For 6 crystals of space group P3m1 I computed the elastic constant C13 and transverse speed of sound with PBEsol in the unnamed code, and the results are collected in the table below.

| crystal | C13 (GPa) | transverse speed of sound (km/s) |
|---|---|---|
| WMo7N8 | 259.1 | 4.7 |
| TaNb4CN4 | 140.0 | 4.7 |
| AlCuPt | 125.2 | 2.3 |
| Cd6TeSe5 | 35.8 | 1.5 |
| In6SbAs3P2 | 31.2 | 2.2 |
| Mg3Hg3Te4Se2 | 27.7 | 1.5 |

Crystals with a higher transverse speed of sound tend to have a higher elastic constant C13 as well, though the trend is not strict. One pair that goes against the trend is In6SbAs3P2 and Cd6TeSe5. The transverse speed of sound is 2.2 km/s for In6SbAs3P2 and 1.5 km/s for Cd6TeSe5, while the elastic constant C13 is 31.2 GPa and 35.8 GPa, so the elastic constant C13 of In6SbAs3P2 is lower despite its higher transverse speed of sound.